For this exercise we calculated the band gap and longitudinal speed of sound of 9 crystals of space group F-43m that contain germanium with PBEsol, using the unnamed plane-wave code, and collected the results in the table.

| crystal | band gap (eV) | longitudinal speed of sound (km/s) |
|---|---|---|
| MnCoRhGe | 0.00 | 5.82 |
| FeCoRuGe | 0.00 | 5.86 |
| Mg4SiGeO8 | 3.87 | 8.95 |
| MnCoIrGe | 0.00 | 5.21 |
| SiGe6O8 | 2.31 | 4.14 |
| HfGeO4 | 4.62 | 5.98 |
| Fe2CoGe | 0.00 | 6.15 |
| ZrMnIrGe | 0.34 | 5.23 |
| HfMnIrGe | 0.15 | 4.78 |

Sorting the crystals by band gap does not bring any order into the longitudinal speed of sound. The 3 crystals that contain oxygen have a mean band gap of 3.60 eV, the others one of 0.08 eV. Band gaps from PBEsol tend to come out smaller than measured values.